Calculated volume per atom, bulk modulus and density across crystals of three elements

Calculations with PET-OMat-S in UPET supplied the volume per atom, bulk modulus and density shown here for 19 crystals of three elements. The mean atomic mass needs no calculation beyond the formula itself.

| crystal | structure | volume per atom (Å³) | bulk modulus (GPa) | mean atomic mass (u) | density (g/cm³) |
|---|---|---|---|---|---|
| ZrHf3N4 | C2/m | 11.8 | 249.3 | 85.3 | 12.03 |
| MnFeB2 | Pmn2_1 | 8.2 | 243.0 | 33.1 | 6.71 |
| CoCuRu2 | Pmm2 | 12.7 | 202.4 | 81.2 | 10.61 |
| Hf2Nb4C3 | C2/m | 14.9 | 173.7 | 85.0 | 9.44 |
| CoRu2Si6 | Immm | 14.2 | 167.2 | 47.7 | 5.58 |
| Ni3SiGe | Cmcm | 12.5 | 161.0 | 55.4 | 7.34 |
| Al2CoNi | Heusler | 11.9 | 160.9 | 42.9 | 6.00 |
| Mn4FeNi5 | P4/mmm | 12.1 | 149.9 | 56.9 | 7.82 |
| Co2PdPt | Pmmm | 13.4 | 148.9 | 104.8 | 13.02 |
| TiMnCo2 | Heusler | 12.5 | 148.4 | 55.2 | 7.33 |
| GaCd4Ni5 | P4/m | 14.7 | 113.4 | 81.3 | 9.19 |
| ZrVF6 | Fm-3m | 17.7 | 71.3 | 32.0 | 3.00 |
| Zn2SeS | P-4m2 | 21.9 | 61.5 | 60.4 | 4.59 |
| CdHg5S6 | Pm | 26.8 | 48.7 | 109.0 | 6.74 |
| Sr2CdP2 | Ibam | 27.7 | 45.8 | 69.9 | 4.19 |
| Sr3PCl3 | Pm-3m | 31.7 | 34.1 | 57.2 | 3.00 |
| RbBiSe2 | R-3m | 33.0 | 31.4 | 113.1 | 5.68 |
| Li2NdSm | Heusler | 27.6 | 26.1 | 77.1 | 4.65 |
| Ga2HgTe4 | I-4 | 33.8 | 25.6 | 121.5 | 5.96 |

In general, a higher bulk modulus goes with a smaller volume per atom in this table. For Hf2Nb4C3 (bulk modulus 173.7 GPa, volume per atom 14.9 Å³) and TiMnCo2 (bulk modulus 148.4 GPa, volume per atom 12.5 Å³), the tendency fails: the higher bulk modulus belongs to Hf2Nb4C3, yet its volume per atom is larger. Among all entries, ZrHf3N4 shows the highest bulk modulus (249.3 GPa) and Ga2HgTe4 the lowest (25.6 GPa). Mean bulk modulus: 180.4 GPa for the 3 crystals that contain manganese, 107.6 GPa for the others.